## Results for manganese-doped crystals that contain silicon: density of states near the Fermi level and substitution energy

Each of the 13 manganese-doped crystals that contain silicon in the table has its density of states near the Fermi level and substitution energy listed, as calculated with PBEsol in VASP 6.6.1.

| crystal | crystal structure | defect | DOS within 0.4 eV of the Fermi level (states/eV per atom) | substitution energy (eV) |
|---|---|---|---|---|
| ZrTiCoSi2 | I-4m2 | Mn-doped, cell of 25 atoms | 0.81 | 3.0 |
| Fe11Si5 | Pm-3m | Mn-doped, cell of 32 atoms | 0.78 | 0.1 |
| TiVSi2 | Cmmm | Mn-doped, cell of 32 atoms | 0.72 | 0.3 |
| Cr3Si | Pm-3n | Mn-doped, cell of 32 atoms | 0.71 | 0.0 |
| LaCoCuSi2 | I-4m2 | Mn-doped, cell of 25 atoms | 0.70 | 0.5 |
| CrCo2Si | Heusler | Mn-doped, cell of 32 atoms | 0.65 | -0.5 |
| Zr3Ta3Mo2Si4 | Amm2 | Mn-doped, cell of 24 atoms | 0.64 | 0.9 |
| Ti3WSi4 | Pmm2 | Mn-doped, cell of 32 atoms | 0.57 | 0.6 |
| TiSi2 | Fddd | Mn-doped, cell of 36 atoms | 0.35 | 1.0 |
| CoNi3Si8 | Cmmm | Mn-doped, cell of 24 atoms | 0.25 | 0.3 |
| CoWSi4 | P4/mmm | Mn-doped, cell of 24 atoms | 0.24 | 0.6 |
| NiSi2 | fluorite | Mn-doped, cell of 24 atoms | 0.24 | -0.2 |
| MoSiGe | I4mm | Mn-doped, cell of 27 atoms | 0.23 | 1.0 |

Knowing the density of states near the Fermi level of a crystal in this table tells little about its substitution energy. All defects here are neutral. Their energies are given for atoms exchanged with the pure elements.